Computed volume per atom, maximum atomic spin moment and density for a set of crystals that contain palladium

We calculated the volume per atom, maximum atomic spin moment and density of 9 crystals that contain palladium with PBEsol as implemented in VASP, and the values are collected in the table.

<table>
<tr><th>crystal</th><th>volume per atom (Å³)</th><th>max. spin moment of an atom (μB)</th><th>density (g/cm³)</th></tr>
<tr><td>Fe3Co2Pd7 (P-4m2)</td><td>13.28</td><td>3.10</td><td>10.74</td></tr>
<tr><td>Co5Pd3 (Pm)</td><td>12.15</td><td>1.82</td><td>10.49</td></tr>
<tr><td>Co3PdIr (P2/m)</td><td>12.25</td><td>1.91</td><td>12.89</td></tr>
<tr><td>Ni6Pd (Immm)</td><td>11.05</td><td>0.67</td><td>9.85</td></tr>
<tr><td>Mn2AgPdAs2 (P-4m2)</td><td>16.02</td><td>3.75</td><td>8.19</td></tr>
<tr><td>LaFePdGe2 (F222)</td><td>18.16</td><td>2.13</td><td>8.16</td></tr>
<tr><td>MnPd (C2/m)</td><td>14.03</td><td>3.54</td><td>9.55</td></tr>
<tr><td>Co5Pd (Amm2)</td><td>11.16</td><td>1.73</td><td>9.94</td></tr>
<tr><td>FeCo2NiPd4 (Pm)</td><td>12.82</td><td>2.92</td><td>10.65</td></tr>
</table>

Among these crystals, the volume per atom reached its maximum of 18.16 Å³ for LaFePdGe2 and its minimum of 11.05 Å³ for Ni6Pd. On the whole, the maximum atomic spin moment and the volume per atom rose together: crystals whose maximum atomic spin moment was larger mostly also had a larger volume per atom. An exception was Fe3Co2Pd7, whose maximum atomic spin moment of 3.10 μB exceeded the 2.13 μB of LaFePdGe2, while its volume per atom of 13.28 Å³ was smaller than the 18.16 Å³ of LaFePdGe2. Grouping the crystals showed that the 5 that contain cobalt had an average volume per atom of 12.33 Å³, while the remaining ones had an average of 14.81 Å³.